**Computed values for crystals that contain sodium: density and volume per atom**

The table covers 12 crystals that contain sodium. Its columns give the density and volume per atom, as calculated with SevenNet-l3i5 in SevenNet.

\begin{tabular}{lrr}
\hline
crystal & density (g/cm³) & volume per atom (Å³) \\
\hline
NaLiO2 (P3m1) & 2.3 & 10.979 \\
Na2NbNO6 (R32) & 2.7 & 15.107 \\
RbNaSe (half-Heusler) & 2.8 & 36.452 \\
NaCrN2 (I-42d) & 3.2 & 13.531 \\
NaInSe (P4/mmm) & 3.6 & 33.097 \\
NaIO3 (P2\_13) & 4.0 & 16.420 \\
Na2LiGa3Se3S3 (P31m) & 4.1 & 20.186 \\
NaTaS3 (cubic perovskite) & 4.4 & 22.507 \\
Na2GaCoO4 (C2/m) & 4.8 & 10.271 \\
NaCd2 (cubic Laves) & 5.3 & 25.663 \\
NaTl (Fd-3m) & 6.7 & 28.329 \\
NaTaO3 (R3c) & 6.8 & 12.237 \\
\hline
\end{tabular}

Of the crystals in the table, NaTaO3 has the highest density, at 6.8 g/cm³. NaLiO2 has the lowest, at 2.3 g/cm³. The volume per atom does not follow the density in any clear way here. The density of a crystal equals its mean atomic mass over its volume per atom. If the mass is given in u and the volume in Å³, multiplying by 1.6605 yields g/cm³.